For 8 crystals of 5 elements, the following table gives the minimum optical phonon frequency and mean nearest-neighbour distance as calculated with PET-OMAD-S in UPET. The mean atomic mass is given by the formula and is not a calculated result.

```
crystal	min. optical phonon at Γ (cm⁻¹)	mean nearest-neighbour distance (Å)	mean atomic mass (u)
Cs2Zr2Au2PN3 (Fmm2)	-68.9	2.2471	91.5
CrWMoTeSe12 (P4)	-38.3	2.3288	87.9
CsNaYTlCl6 (F-43m)	-56.7	2.8308	66.2
Rb2Hf2Au2PN3 (Fmm2)	-74.0	2.2100	99.5
Rb2Zr2Au2PN3 (Fmm2)	-73.4	2.2216	82.0
MgHgSnSe2S2 (C2)	41.2	2.4785	80.8
K2Zr2Au2PN3 (Fmm2)	-89.1	2.1964	72.8
Ag2HgSnSe3S (Cm)	23.1	2.5175	100.5
```

Crystals with a larger mean nearest-neighbour distance tend to have a higher minimum optical phonon frequency as well, though the relation is not strict. An exception is CsNaYTlCl6: its mean nearest-neighbour distance of 2.8308 Å is larger than that of MgHgSnSe2S2 (2.4785 Å), while its minimum optical phonon frequency of −56.7 cm⁻¹ is lower than that of MgHgSnSe2S2 (41.2 cm⁻¹). The minimum optical phonon frequency increases steadily along K2Zr2Au2PN3 −89.1 cm⁻¹, Rb2Zr2Au2PN3 −73.4 cm⁻¹, Cs2Zr2Au2PN3 −68.9 cm⁻¹, where one element moves down its group of the periodic table.

In the table, a negative frequency denotes an imaginary frequency, and an imaginary frequency shows that the structure is not stable in this form. Whether every crystal in this list can be made remains open, since calculations like these do not address it. Some are known only on paper.